For 7 films that contain aluminium the table gives density of states near the Fermi level, mean nearest-neighbour distance and work function. The numbers were calculated with vdW-DF-C09, run in SIESTA 5.4.2.

| crystal | crystal structure | film | DOS within 0.2 eV of the Fermi level (states/eV per atom) | mean nearest-neighbour distance (Å) | work function (eV) |
|---|---|---|---|---|---|
| La3Al2Ga3In(100) | – | 13 Å, In at the surface | 0.9 | 2.863 | 3.146 |
| La3Al2Ga3Sn(100) | – | 13 Å, Sn at the surface | 0.9 | 2.862 | 3.058 |
| LaAlGa(100) | – | 13 Å, Al at the surface | 0.9 | 2.842 | 3.015 |
| La3ZnAl2Ga3(100) | – | 13 Å, Zn at the surface | 0.9 | 2.829 | 2.805 |
| TiNbAl2Ag4(110) | – | 8 Å, Nb at the surface | 0.8 | 2.716 | 4.283 |
| TiTaAl2Ag4(110) | – | 8 Å, Ta at the surface | 0.7 | 2.691 | 4.370 |
| LaAl2Ge2(11-20) | P-3m1 | 6.5 Å | 0.3 | 2.661 | 3.557 |

Crystals with a larger work function tend to have a lower density of states near the Fermi level, though not in every case. Compare TiNbAl2Ag4(110) and LaAl2Ge2(11-20). The work function of TiNbAl2Ag4(110) is larger (4.283 eV against 3.557 eV), but its density of states near the Fermi level is higher (0.8 states/eV per atom against 0.3 states/eV per atom).